Calculated volume per atom, formation energy and density of crystals that contain palladium

The table below lists the volume per atom, formation energy and density of 6 crystals that contain palladium, as calculated with r2SCAN in VASP 6.6.1. It should be kept in mind that the mean atomic mass is determined by the formula, not by the calculations.

<table>
<tr><th>crystal</th><th>mean atomic mass (u)</th><th>volume per atom (Å³)</th><th>formation energy (eV/atom)</th><th>density (g/cm³)</th></tr>
<tr><td>La9Pd4Pt2 (P1)</td><td>137.74</td><td>28.1</td><td>−0.819</td><td>8.15</td></tr>
<tr><td>Sr2Au3PdGe4 (C222)</td><td>116.31</td><td>21.0</td><td>−0.577</td><td>9.19</td></tr>
<tr><td>BaPd5 (P6/mmm)</td><td>111.57</td><td>19.4</td><td>−0.373</td><td>9.56</td></tr>
<tr><td>ZrPdTe2S2 (P2/m)</td><td>86.16</td><td>24.2</td><td>−0.725</td><td>5.91</td></tr>
<tr><td>Mg3Pd3P4 (P-43m)</td><td>51.61</td><td>18.8</td><td>−0.411</td><td>4.56</td></tr>
<tr><td>Mg7Pd3 (Im-3m)</td><td>48.94</td><td>19.8</td><td>−0.408</td><td>4.10</td></tr>
</table>

In general, the formation energy decreases as the volume per atom increases, although the correspondence is not strict. BaPd5 departs from this trend. Its volume per atom is larger than that of Mg3Pd3P4 (19.4 Å³ against 18.8 Å³), yet its formation energy is higher (−0.373 eV/atom against −0.411 eV/atom). Of the crystals listed, La9Pd4Pt2 has the largest volume per atom, at 28.1 Å³, and Mg3Pd3P4 the smallest volume per atom, at 18.8 Å³.